# Crystals that contain magnesium: band gap, bulk modulus and mean nearest-neighbour distance

The table below lists band gap, bulk modulus and mean nearest-neighbour distance for 17 crystals that contain magnesium, all calculated with PBE in VASP 6.6.1. Compared with measurements, band gaps from PBE are usually too small.

| crystal | structure | band gap (eV) | bulk modulus (GPa) | mean nearest-neighbour distance (Å) |
|---|---|---|---|---|
| Mg4Al6SO12 | I-43m | 4.083 | 101 | 1.84 |
| MgZnGeO4 | Imma | 1.837 | 163 | 1.89 |
| MgOsO3 | R-3c | 0.000 | 200 | 1.98 |
| Mg3ZnO4 | R-3m | 3.105 | 155 | 2.13 |
| Ba2MgTeO6 | Fm-3m | 1.824 | 112 | 2.17 |
| MgS | zinc blende | 3.378 | 56 | 2.46 |
| MgZnIn4S8 | F-43m | 1.292 | 66 | 2.50 |
| MgSe | zinc blende | 2.541 | 45 | 2.59 |
| Mg2Cd2SeS3 | Cmmm | 0.000 | 71 | 2.71 |
| Mg4ZnSe5 | I4/m | 0.973 | 63 | 2.72 |
| BaMg2P2 | P-3m1 | 1.135 | 51 | 2.77 |
| MgIn2SbP | P6_3mc | 0.000 | 43 | 2.79 |
| CaMgTe4 | P2_1/c | 1.395 | 33 | 2.89 |
| MgInAg2 | Heusler | 0.000 | 68 | 2.93 |
| MgPb3Se4 | R-3m | 0.409 | 50 | 2.99 |
| SrMg2Bi2 | P-3m1 | 0.412 | 33 | 3.06 |
| Mg7Nb | Fm-3m | 0.000 | 51 | 3.11 |

The mean nearest-neighbour distance ranges from 1.84 Å for Mg4Al6SO12 to 3.11 Å for Mg7Nb. The bulk modulus and the mean nearest-neighbour distance mostly move in opposite directions in this table. Against the trend, MgInAg2 combines a higher bulk modulus than MgSe (68 GPa versus 45 GPa) with a larger mean nearest-neighbour distance (2.93 Å versus 2.59 Å).